## Crystals of three elements: Debye temperature and density

Listed here are 14 crystals of three elements together with their Debye temperature and density, each obtained from a MACE-MPA-0 calculation in MACE.

| crystal | structure | elastic Debye temperature (K) | density (g/cm³) |
|---|---|---|---|
| Ta2CrC3 | Immm | 537.8 | 12.0 |
| Zr3C2N | P-3m1 | 733.4 | 6.7 |
| AgTe2Se | I4/mmm | 188.7 | 6.9 |
| Ga2BP3 | P3m1 | 428.6 | 3.8 |
| GdAgS2 | R3m | 146.0 | 5.1 |
| TiCoBi | half-Heusler | 314.7 | 9.6 |
| Ni2AgAu | P2/m | 278.0 | 12.0 |
| Zn2CuO3 | I-4m2 | 316.9 | 5.5 |
| FeCoB2 | Amm2 | 758.8 | 7.3 |
| Co5NiPd | Cm | 470.6 | 9.3 |
| Al2CuIr | P4/mmm | 374.2 | 9.6 |
| Hf3SnS8 | P2 | 280.4 | 5.7 |
| IrSnO4 | I4_1md | 426.0 | 8.7 |
| FeCoPt | Imm2 | 349.8 | 13.0 |

At 13.0 g/cm³, the density of FeCoPt is the highest listed, whereas that of Ga2BP3, at 3.8 g/cm³, is the lowest. Within this table there is no discernible connection between the Debye temperature and the density.